The table below lists the formation energy and mean nearest-neighbour distance of 13 crystals of space group P-3m1, calculated with optPBE-vdW in VASP.

\begin{tabular}{lrr}
\hline
crystal & formation energy (eV/atom) & mean nearest-neighbour distance (Å) \\
\hline
Zr2TiSe4S2 & -1.377 & 2.6308 \\
Hf2TiSe4S2 & -1.371 & 2.6159 \\
Hf3TiSe8 & -1.309 & 2.6452 \\
Nb3SnS8 & -0.954 & 2.5079 \\
TiMo2Se4S2 & -0.783 & 2.5296 \\
Al3Pd2 & -0.763 & 2.5528 \\
Al3Ni2 & -0.629 & 2.4531 \\
Al3Ru2 & -0.470 & 2.5141 \\
Ru2SiGe & -0.320 & 2.5309 \\
Bi4SeS & -0.186 & 3.0252 \\
Al3Cu2 & -0.164 & 2.4824 \\
Sb4SeS & -0.123 & 2.8901 \\
As4SeS & -0.039 & 2.6000 \\
\hline
\end{tabular}

No clear relation between formation energy and mean nearest-neighbour distance shows up in this table. Of all the crystals in the table, As4SeS has the highest formation energy (−0.039 eV/atom) and Zr2TiSe4S2 has the lowest formation energy (−1.377 eV/atom).